For 14 crystals that contain zinc, the table gives the density, mean nearest-neighbour distance and shear modulus as calculated with Stillinger-Weber in LAMMPS 22 Jul 2025. Unlike the other columns, the mean atomic mass follows directly from the formula.

<table>
<tr><th>crystal</th><th>structure</th><th>density (g/cm³)</th><th>mean nearest-neighbour distance (Å)</th><th>shear modulus (GPa)</th><th>mean atomic mass (u)</th></tr>
<tr><td>ZnHg6S7</td><td>I-4m2</td><td>7.29</td><td>2.50</td><td>22.1</td><td>107</td></tr>
<tr><td>ZnCd2Hg3Te3S3</td><td>Cm</td><td>6.71</td><td>2.54</td><td>22.9</td><td>114</td></tr>
<tr><td>Zn2CdHgTe4</td><td>P-42m</td><td>6.39</td><td>2.69</td><td>18.3</td><td>119</td></tr>
<tr><td>Zn2Hg2SeS3</td><td>Pm</td><td>6.37</td><td>2.42</td><td>24.3</td><td>88</td></tr>
<tr><td>Zn5HgTe4Se2</td><td>P3m1</td><td>6.09</td><td>2.56</td><td>23.9</td><td>100</td></tr>
<tr><td>Zn4Te3S</td><td>Cm</td><td>5.38</td><td>2.50</td><td>28.6</td><td>85</td></tr>
<tr><td>Zn4TeSe3</td><td>Pmm2</td><td>5.35</td><td>2.49</td><td>32.1</td><td>78</td></tr>
<tr><td>Zn3Cd3TeSe3S2</td><td>Cm</td><td>5.32</td><td>2.49</td><td>33.1</td><td>80</td></tr>
<tr><td>ZnSe</td><td>zinc blende</td><td>5.26</td><td>2.45</td><td>26.9</td><td>72</td></tr>
<tr><td>Zn5Te2SeS2</td><td>C222</td><td>5.03</td><td>2.47</td><td>30.9</td><td>73</td></tr>
<tr><td>Zn7Se5S2</td><td>R3m</td><td>4.96</td><td>2.41</td><td>29.9</td><td>65</td></tr>
<tr><td>Zn7CdTeSe3S4</td><td>Pm</td><td>4.85</td><td>2.42</td><td>35.2</td><td>66</td></tr>
<tr><td>Zn5Te2S3</td><td>C2</td><td>4.82</td><td>2.43</td><td>34.7</td><td>68</td></tr>
<tr><td>Zn4CdSeS4</td><td>Cm</td><td>4.50</td><td>2.38</td><td>31.5</td><td>58</td></tr>
</table>

A higher density mostly goes with a lower shear modulus. Zn4TeSe3 runs against this tendency: its density is higher than that of Zn7Se5S2 (5.35 g/cm³ vs. 4.96 g/cm³), but its shear modulus is higher (32.1 GPa vs. 29.9 GPa). The shear modulus is highest for Zn7CdTeSe3S4 (35.2 GPa) and lowest for Zn2CdHgTe4 (18.3 GPa).